For 9 films with (110) faces that contain nickel we list here the net spin moment per atom, mean nearest-neighbour distance, work function and density of states near the Fermi level, which were obtained from calculations with LDA, carried out in SIESTA 5.4.2.

```
crystal	crystal structure	film	net moment per atom (μB)	mean nearest-neighbour distance (Å)	work function (eV)	DOS within 0.2 eV of the Fermi level (states/eV per atom)
Fe2NiRu(110)	–	8 Å, Ni at the surface	1.8	2.38	4.5	1.5
Mn2Fe3Ni5(110)	–	9 Å, Mn at the surface	1.7	2.41	4.3	1.0
FeNi(110)	–	9 Å, Fe at the surface	1.6	2.39	4.5	1.0
MnNiSb(110)	half-Heusler	4.1 Å	1.3	2.37	4.4	0.6
CoNi(110)	P4/mmm	10.3 Å	1.2	2.36	4.9	1.3
Fe3Ni5Cu2(110)	–	9 Å, Cu at the surface	1.1	2.40	4.8	0.8
CoNiPd2(110)	Pmmm	8.5 Å	0.8	2.46	5.3	1.4
Al5Fe2Ni7(110)	–	14 Å, Fe at the surface	0.5	2.41	4.7	0.7
Mg3Ni2O5(110)	–	7 Å, Ni at the surface	0.4	2.00	5.8	0.7
```

The net spin moment per atom and the work function tend to run in opposite directions: where the net spin moment per atom is larger, the work function is mostly smaller. A departure from this tendency is seen for CoNi(110) and Al5Fe2Ni7(110). Of the two, CoNi(110) has the larger net spin moment per atom, 1.2 μB compared with 0.5 μB, whereas its work function, 4.9 eV, is larger than the 4.7 eV of Al5Fe2Ni7(110). Of the crystals listed, Fe2NiRu(110) has the largest net spin moment per atom, 1.8 μB, and Mg3Ni2O5(110) the smallest, at 0.4 μB.